**Computed densities of states near the Fermi level of crystals that contain germanium**

We calculated the densities of states near the Fermi level of 9 crystals that contain germanium with PBEsol+D3. The calculations were run in GPAW 26.7.0, and the results are collected in the table below. The crystal structures were relaxed beforehand with PBEsol, a different method from the one used for the values here. The mean atomic mass listed here follows from the formula alone and is not an output of the calculations.

```
crystal           DOS within 0.2 eV of the Fermi level (states/eV per atom)  mean atomic mass (u)
SnGeSiC (P3m1)                                                         0.07                    58
Si3GeSnC3 (P3m1)                                                       0.16                    39
Si2GeC (Pmn2_1)                                                        0.13                    35
GeSn2C (Pmn2_1)                                                        0.09                    81
Cu3Ge (P-6m2)                                                          0.31                    66
AlCu6Ge (Pmm2)                                                         0.28                    60
GePb2C (Pmn2_1)                                                        0.15                   125
Si2GeSnC2 (Cm)                                                         0.11                    45
ZnGeSn2N4 (I-4)                                                        0.16                    54
```

The density of states near the Fermi level ranges from 0.07 states/eV per atom for SnGeSiC to 0.31 states/eV per atom for Cu3Ge. Sorting the table by the mean atomic mass leaves the density of states near the Fermi level without any clear pattern. Of the crystals listed, 6 contain carbon. Their mean density of states near the Fermi level is 0.12 states/eV per atom, while that of the others is 0.25 states/eV per atom.